A table of effective hole masses for crystals that contain aluminium

I ran PBEsol calculations in VASP 6.6.1 for 10 crystals that contain aluminium, and the table below gives the effective hole masses that came out of them. The column with the mean atomic mass needs no calculation, as it is fixed by the formula.

| crystal | structure | hole mass (mₑ) | mean atomic mass (u) |
|---|---|---|---|
| Al4Sb3P | Pmm2 | 0.3 | 63.0 |
| Al2InBN4 | Cm | 0.8 | 29.5 |
| Al2SbAs | Cm | 0.2 | 62.7 |
| ScAl2InO6 | Cm | 2.6 | 31.0 |
| ScAl2GaP4 | Pm | 0.8 | 36.6 |
| CaHfAl2O6 | I-42m | 1.0 | 36.9 |
| AlCuGeSe4 | I-4 | 0.3 | 68.4 |
| Al3Ga3As5P | Cm | 0.2 | 58.0 |
| AlGaIn4P6 | P1 | 0.2 | 61.8 |
| AlGa2SbAs2 | C2 | 0.1 | 73.0 |

No crystal in the table has an effective hole mass above that of ScAl2InO6, which is 2.6 mₑ, or below that of AlGa2SbAs2, which is 0.1 mₑ. The mean atomic mass tends to move opposite to the effective hole mass, in the sense that crystals whose effective hole mass is larger mostly have a lower mean atomic mass. Al4Sb3P and Al3Ga3As5P go against the trend. With an effective hole mass of 0.3 mₑ, Al4Sb3P lies above Al3Ga3As5P at 0.2 mₑ, while its mean atomic mass is higher, at 63.0 u against 58.0 u. Among the crystals that contain indium, of which there are 3, the mean effective hole mass comes to 1.2 mₑ. The other crystals have a mean of 0.4 mₑ.